For 8 sheets that contain vanadium, the mean nearest-neighbour distance and maximum atomic spin moment given below were calculated with PBE+D3(BJ) using GPAW 26.7.0.

```
crystal                   form  mean nearest-neighbour distance (Å)  max. spin moment of an atom (μB)
ScVTe10           single layer                                2.824                             1.034
HfVSe4            single layer                                2.559                             1.205
NbVSe4            single layer                                2.523                             0.989
VAsBr     parallel, As over Br                                2.514                             0.759
VAlSe4            single layer                                2.492                             0.183
VPBr                  4 layers                                2.421                             0.366
VSeS              single layer                                2.398                             0.860
VAlSe2S2          single layer                                2.380                             0.466
```

Comparing any two crystals, the one with the larger maximum atomic spin moment usually has the larger mean nearest-neighbour distance too. For VSeS and VAlSe4, the maximum atomic spin moment is 0.860 μB and 0.183 μB, and the mean nearest-neighbour distance is 2.398 Å and 2.492 Å. Here the crystal with the larger maximum atomic spin moment has the smaller mean nearest-neighbour distance, against the tendency. HfVSe4 has the largest maximum atomic spin moment in the table, 1.205 μB, and VAlSe4 the smallest, 0.183 μB.